I calculated the densities of 14 crystals that contain phosphorus with LDA. The program used was SIESTA 5.4.2. The results are collected in the table. Unlike the other values, the mean atomic mass is not a result of the calculations. It is taken from the formula. These results do not prove that the crystals can be made. Some of the crystals exist only on paper.

```
crystal      structure  mean atomic mass (u)  density (g/cm³)
Al2GaInP4         P3m1                  45.3             3.54
B2AsP            P-4m2                  31.9             4.23
NiSn3P4          I-42m                  67.3             4.99
WMo4As4P            Cm                  89.8             9.64
Al8Sb3As3P2       P3m1                  54.2             3.72
Ta3Ru3P2            Pm                 113.5            12.86
SiPbP2           I-42d                  74.3             5.74
InP          rock salt                  72.9             5.98
AlInP2           P-4m2                  50.9             3.76
SrRu2P2         I4/mmm                  70.3             6.80
Sb2PClO         P4/nmm                  65.2             5.43
Ga2SbP           P-4m2                  73.0             5.09
CaLiAlP2          Pmmm                  27.2             2.00
AlIn3SbAs2P       Amm2                  84.3             5.14
```

- The mean atomic mass and the density seem to rise together. There may be exceptions to this.
- Comparing AlIn3SbAs2P and SrRu2P2 shows an exception. The mean atomic mass is higher for AlIn3SbAs2P (84.3 u) than for SrRu2P2 (70.3 u). The density, however, is lower for AlIn3SbAs2P (5.14 g/cm³) than for SrRu2P2 (6.80 g/cm³).
- AlIn3SbAs2P is less dense than SrRu2P2. This happens although the atoms of AlIn3SbAs2P are heavier. Its volume per atom of 27.23 Å³ is larger than the 17.18 Å³ of SrRu2P2. That volume difference is the whole explanation.
- Al8Sb3As3P2 and B2AsP also do not follow the tendency. Of the two, Al8Sb3As3P2 has the higher mean atomic mass, 54.2 u compared with 31.9 u. Its density, however, is lower. It is 3.72 g/cm³ for Al8Sb3As3P2 and 4.23 g/cm³ for B2AsP.
- Why is Al8Sb3As3P2 less dense than B2AsP, even with its heavier atoms? The answer lies in the volume per atom. In Al8Sb3As3P2 it is 24.21 Å³. In B2AsP it is 12.51 Å³. The larger volume outweighs the extra mass.